The calculations used PBE as implemented in FLEUR MaX-R8.1. They were carried out for 13 films with (110) faces that contain cobalt. The table gives the resulting density of states near the Fermi level and maximum atomic spin moment. Structures were not relaxed in this step. They had been relaxed beforehand with PBEsol.

```
crystal,crystal structure,film,DOS within 0.2 eV of the Fermi level (states/eV per atom),max. spin moment of an atom (μB)
Co4CuPd(110),–,"7 Å, Cu at the surface",0.91,1.9
Al2Fe3Co5(110),–,"10 Å, Al at the surface",0.56,2.7
Fe3Co5Ag2(110),–,"10 Å, Ag at the surface",0.77,2.7
Co2Pd(110),–,"7 Å, Pd at the surface",1.06,1.9
HfGaCo2(110),–,"9 Å, Ga at the surface",0.63,0.9
MnCo(110),CsCl type,9.9 Å,1.12,3.1
AlFeCo2(110),–,"8 Å, Al at the surface",0.61,2.6
Co4AgPd(110),–,"7 Å, Ag at the surface",0.88,1.9
FeCo(110),–,"10 Å, Fe at the surface",0.63,2.8
GaFeCo2(110),–,"8 Å, Ga at the surface",0.57,2.7
Co3Ni2Si10(110),–,"10 Å, Ni at the surface",0.45,0.3
CoCuSi(110),–,"8 Å, Cu at the surface",0.73,0.4
Co(110),fcc,6.1 Å,1.16,1.9
```

The density of states near the Fermi level ranges from 0.45 states/eV per atom for Co3Ni2Si10(110) to 1.16 states/eV per atom for Co(110). The density of states near the Fermi level and the maximum atomic spin moment show no clear relation in this table. Split the table into the 5 crystals that contain iron and the others. The mean density of states near the Fermi level is 0.63 states/eV per atom in the first group. It is 0.87 states/eV per atom in the second.